### Table: band gap, maximum zone-centre phonon frequency without LO shift, density and lattice parameter a for crystals with the zinc-blende structure

The table below lists the band gap, maximum zone-centre phonon frequency without LO shift, density and lattice parameter a of 8 crystals with the zinc-blende structure, which I calculated with rev-vdW-DF2 in CP2K 2026.2.

```
crystal	band gap (eV)	max. phonon at Γ, no LO shift (cm⁻¹)	density (g/cm³)	a (Å)
CuBr	0.219	126.35	5.17	5.690
GaAs	0.000	241.29	5.04	5.754
TiGe	0.217	247.08	4.02	5.841
NbGe	0.000	250.10	5.45	5.865
SiSn	0.455	333.11	4.33	6.083
InAs	0.000	202.71	5.32	6.189
GePb	0.000	168.51	6.86	6.471
HgTe	0.000	104.18	7.35	6.669
```

If we sort the table by density, TiGe comes at one end with 4.02 g/cm³ and HgTe at the other with 7.35 g/cm³. Where the density is higher, the band gap is mostly smaller. I would point to CuBr and GaAs as a case that goes against this. Although CuBr has the higher density (5.17 g/cm³, compared with 5.04 g/cm³), its band gap (0.219 eV) is larger than that of GaAs (0.000 eV).